This table brings together 7 crystals that contain tellurium and reports their minimum direct gaps, which we compute with LDA (VWN) in FLEUR. The crystal structures rest on a relaxation with r2SCAN+D3(BJ), carried out before the present calculations. We derive the mean atomic mass from the formula rather than from the calculations.

| crystal | structure | mean atomic mass (u) | minimum direct gap (eV) |
|---|---|---|---|
| InTe | P6_3/mmc | 121 | 0.21 |
| Bi4Te4SeS | P2/m | 146 | 0.23 |
| Sb2Te2Se | R3m | 116 | 0.39 |
| MoTeSe | P-6m2 | 101 | 0.57 |
| TeBr2 | rutile | 96 | 0.61 |
| Sc6Te7Se2 | C2/m | 88 | 1.14 |
| AlTe | R-3m | 77 | 1.31 |

At the top of the range in minimum direct gap stands AlTe with 1.31 eV. At the bottom stands InTe with 0.21 eV. As a rule, the crystals with the higher mean atomic mass show the smaller minimum direct gap. One exception involves Bi4Te4SeS and InTe. Although Bi4Te4SeS has the higher mean atomic mass, with 146 u against 121 u, its minimum direct gap of 0.23 eV is larger than that of InTe, 0.21 eV.